Computed density of states near the Fermi level and work function for films with (11-20) faces that contain molybdenum

All entries in the table come from PBE calculations in VASP 6.6.1 and give the density of states near the Fermi level and work function of 7 films with (11-20) faces that contain molybdenum.

```
crystal           crystal structure   film  DOS within 0.2 eV of the Fermi level (states/eV per atom)  work function (eV)
TiNb2MoN4(11-20)              P-6m2  7.3 Å                                                      0.696               3.640
TaMoCN(11-20)                  P3m1  5.9 Å                                                      0.425               3.836
HfMoCN(11-20)                  P3m1  7.5 Å                                                      0.566               4.016
TaMoN2(11-20)              P6_3/mmc  7.3 Å                                                      0.639               4.024
TaW2MoN4(11-20)                P3m1  5.7 Å                                                      0.775               4.278
RuMo(11-20)                    R-3m  5.5 Å                                                      1.334               4.285
VMoN2(11-20)                  P-6m2  5.6 Å                                                      0.723               4.311
```

A larger work function mostly goes with a higher density of states near the Fermi level, though not in every case. HfMoCN(11-20) runs against this trend: its work function is larger than that of TiNb2MoN4(11-20) (4.016 eV against 3.640 eV), yet its density of states near the Fermi level is lower (0.566 states/eV per atom against 0.696 states/eV per atom). Values of density of states near the Fermi level range from 0.425 states/eV per atom for TaMoCN(11-20) to 1.334 states/eV per atom for RuMo(11-20). TaW2MoN4(11-20) and RuMo(11-20) nearly match in work function (4.278 eV, 4.285 eV) but not in density of states near the Fermi level (0.775 states/eV per atom, 1.334 states/eV per atom).